Calculation of minimum optical phonon frequency and lattice parameter a for crystals of space group P3m1 that contain selenium

The minimum optical phonon frequency and lattice parameter a of 15 crystals of space group P3m1 that contain selenium were obtained from PBE+D3(BJ) calculations performed with GPAW 26.7.0 and are collected in the table.

```
crystal     min. optical phonon at Γ (cm⁻¹)  a (Å)
Cd2TeSe                               26.04   4.45
Zn2TeSe                               41.78   4.14
ZnCdSe2                               37.49   4.13
Ga4Te3Se                              19.02   4.01
In8Se5S3                              13.79   3.97
Ga2Tl2Se3S                            16.25   3.90
SnSeS                                143.67   3.75
Hf2Se3S                               23.84   3.69
ZrSeS                                115.75   3.68
PtSnSeS3                              27.53   3.65
Ge2SeS3                               31.95   3.46
WMoTeSe3                              29.74   3.33
WMoSe2S2                              30.75   3.21
Mo2SeS3                               34.78   3.18
CrWSe2S2                              31.49   3.16
```

No clear relation between the lattice parameter a and the minimum optical phonon frequency is apparent in this table. Of all entries, SnSeS has the highest minimum optical phonon frequency and In8Se5S3 the lowest, with 143.67 cm⁻¹ and 13.79 cm⁻¹ respectively.